This exercise uses calculated data for 10 crystals of space group Im-3m. The table gives volume per atom and formation energy, obtained with r2SCAN in GPAW.

| crystal | volume per atom (Å³) | formation energy (eV/atom) |
|---|---|---|
| Ga4FeIr3 | 13.410 | -0.3203 |
| Ga4CoIr3 | 13.532 | -0.3936 |
| MnGa4Ir3 | 13.946 | -0.3315 |
| Zr4Co7Ge6 | 14.105 | -0.5510 |
| Ti3NbAl12 | 15.546 | -0.3895 |
| Zr4Pt7Ge6 | 16.930 | -0.7600 |
| Ag4Pt | 22.197 | 0.3969 |
| Hg4Pt | 25.044 | -0.1602 |
| Te3Se | 29.643 | 0.1333 |
| Cs4SnPb3Br12 | 41.229 | -1.5683 |

Plotting the volume per atom against the formation energy would give a scattered picture. In this table the two show no clear connection. The formation energy ranges from -1.5683 eV/atom for Cs4SnPb3Br12 to 0.3969 eV/atom for Ag4Pt. So Ag4Pt has the highest value, and Cs4SnPb3Br12 has the lowest.